Collected here are the volume per atom, longitudinal speed of sound, shear modulus and elastic constant C12 of 9 crystals that contain bismuth. None of the values is taken from experiment, since each was obtained in a MACE-MPA-0 calculation with MACE.

| crystal | volume per atom (Å³) | longitudinal speed of sound (km/s) | shear modulus (GPa) | C12 (GPa) |
|---|---|---|---|---|
| CrBiO3 (R32) | 13.433 | 5.109 | 40.45 | 142.9 |
| MnFeBi2O6 (R-3) | 12.578 | 4.485 | 45.63 | 98.8 |
| Sr2FeBiO6 (Fm-3m) | 13.862 | 6.087 | 69.04 | 97.8 |
| Li4TaV2BiO12 (R3) | 10.594 | 5.356 | 48.71 | 61.6 |
| GdNiBi (half-Heusler) | 23.280 | 3.939 | 47.55 | 51.3 |
| AlBiSe3 (R3c) | 25.660 | 3.193 | 13.06 | 48.3 |
| RbLiBi2O6 (R3) | 14.942 | 4.036 | 38.65 | 34.1 |
| CsBi2 (cubic Laves) | 39.187 | 2.469 | 11.79 | 22.8 |
| Ba4NaBi3O (I4/mcm) | 36.947 | 2.687 | 14.73 | 10.0 |

At the upper end of the shear modulus values stands Sr2FeBiO6 with 69.04 GPa, and at the lower end stands CsBi2 with 11.79 GPa. Crystals with a higher shear modulus tend to have a higher longitudinal speed of sound as well, although the trend is not strict. One pair that departs from this trend is GdNiBi and CrBiO3. Although the shear modulus of GdNiBi is higher (47.55 GPa compared with 40.45 GPa), its longitudinal speed of sound of 3.939 km/s is lower than the 5.109 km/s found for CrBiO3. The 6 crystals that contain oxygen have a mean shear modulus of 42.87 GPa, while the remaining crystals average 24.13 GPa.